### Computed density and formation energy across crystals of space group P-3m1

Below are the density and formation energy for 10 crystals of space group P-3m1, calculated with PBEsol as implemented in the unnamed code.

```
crystal     density (g/cm³)  formation energy (eV/atom)
WMo2O9                  5.3                      -1.987
AlFe2Sn                 8.2                      -0.058
TaAl                   10.2                      -0.006
NbAl                    5.9                      -0.014
MgHfIn2O6               7.0                      -2.241
ScBP2                   3.3                      -0.476
Ta5NbC6                13.5                      -0.677
Mg3As2                  3.5                      -0.607
Ba2CaPb3O9              7.8                      -1.667
TiMoC2                  6.7                      -0.232
```

The formation energy does not follow the density in any clear way in this set. The formation energy spans from -2.241 eV/atom for MgHfIn2O6 up to -0.006 eV/atom for TaAl.